Here the calculated change in volume per atom, density of states near the Fermi level, distance to the site's neighbours and substitution energy are shown for 8 phosphorus-doped crystals. The values come from PBE calculations carried out in VASP.

```
crystal    crystal structure                     defect  change in volume (%)  DOS within 0.4 eV of the Fermi level (states/eV per atom)  mean distance to neighbours (Å)  substitution energy (eV)
WB2                 P6_3/mmc  P-doped, cell of 48 atoms                   1.8                                                      0.300                           1.8642                      4.55
Ti2CS               P6_3/mmc  P-doped, cell of 32 atoms                   3.1                                                      0.346                           2.3453                      0.72
Hf2S                P6_3/mmc  P-doped, cell of 24 atoms                   0.5                                                      0.374                           2.6234                      0.45
Ir3WO8                  Cmmm  P-doped, cell of 24 atoms                   4.0                                                      0.402                           2.1237                      1.57
Ti2N                I4_1/amd  P-doped, cell of 30 atoms                   4.0                                                      0.540                           2.2729                      3.37
MoN                  WC type  P-doped, cell of 36 atoms                   2.7                                                      0.544                           2.3350                      0.85
Ta2Si           antifluorite  P-doped, cell of 24 atoms                  -0.6                                                      0.688                           2.5783                     -0.58
BaTi2As2O             P4/mmm  P-doped, cell of 24 atoms                   4.0                                                      0.702                           2.2881                      4.93
```

There is no clear connection here between the distance to the site's neighbours and the density of states near the Fermi level. Of the crystals in the table, P-doped BaTi2As2O has the highest density of states near the Fermi level, at 0.702 states/eV per atom, and P-doped WB2 has the lowest, at 0.300 states/eV per atom.

The energies listed are those of neutral defects, with atoms added or removed by exchange with the pure elements.